**Calculated Young's modulus, minimum optical phonon frequency, density and Poisson's ratio of crystals of 5 elements**

The table below lists the Young's modulus, minimum optical phonon frequency, density and Poisson's ratio of 17 crystals of 5 elements, as calculated with PET-MAD-S 1.6 in UPET 0.3.1.

```
crystal        structure  Young's modulus (GPa)  min. optical phonon at Γ (cm⁻¹)  density (g/cm³)  Poisson's ratio
ZrHfSiGeO8           P-1                    335                             80.7             6.52            0.270
HfSiGePbO8           P-1                    280                             77.0             7.85            0.288
Lu4AlGaIn4N10         Pm                    247                             60.3             9.64            0.289
Y3ScIn4B4N12        P3m1                    127                             67.4             5.45            0.260
Zn2Si2SbAsP2          P1                    111                             81.5             4.31            0.239
Zn2Sn2SbAsP2          P1                     84                             70.1             5.15            0.261
BaSrCu2S2F2         P4mm                     80                             55.2             5.29            0.302
Ga2SnPbAs2P2          Cm                     73                             17.6             6.42            0.299
AlTlCu2SeS3           P1                     71                             63.3             5.26            0.329
Ga2InSb3As2P4         P1                     63                             55.3             4.99            0.271
ZnAlInTe2S2           C2                     53                             59.6             4.51            0.266
Zn2Cd2TeSe2S        P3m1                     53                             28.7             5.33            0.329
MgAlInTe2S2           C2                     44                             56.8             3.95            0.276
Cu2SeC2SN2            Pm                     43                             52.0             3.33            0.353
ZnAg2GeTe2Se2         P1                     41                             27.1             5.77            0.352
Hg2GeSnBi3P           P1                     31                             17.2             7.92            0.344
Na2HgSnTe2S2        Fmm2                     19                             18.6             4.39            0.389
```

On the whole, the minimum optical phonon frequency is higher where the Young's modulus is higher, though the tendency is not without exceptions. Compare Ga2SnPbAs2P2 with MgAlInTe2S2. The Young's modulus of Ga2SnPbAs2P2 is 73 GPa, that of MgAlInTe2S2 44 GPa, and yet the minimum optical phonon frequency of Ga2SnPbAs2P2 (17.6 cm⁻¹) is lower than that of MgAlInTe2S2 (56.8 cm⁻¹). The comparison of Lu4AlGaIn4N10 with Zn2Sn2SbAsP2 provides a further case. For Lu4AlGaIn4N10 the Young's modulus is 247 GPa, which is higher than the 84 GPa found for Zn2Sn2SbAsP2, and yet the minimum optical phonon frequency of Lu4AlGaIn4N10, at 60.3 cm⁻¹, is lower than that of Zn2Sn2SbAsP2, at 70.1 cm⁻¹. Looking down the column for minimum optical phonon frequency, we find the highest value for Zn2Si2SbAsP2 (81.5 cm⁻¹) and the lowest for Hg2GeSnBi3P (17.2 cm⁻¹). Averaged over the 3 crystals that contain silicon, the minimum optical phonon frequency is 79.7 cm⁻¹. Over the remaining crystals it is 46.4 cm⁻¹. Not every crystal considered here is necessarily one that can be made. Calculations of this type do not decide the question, and some of the crystals exist only on paper.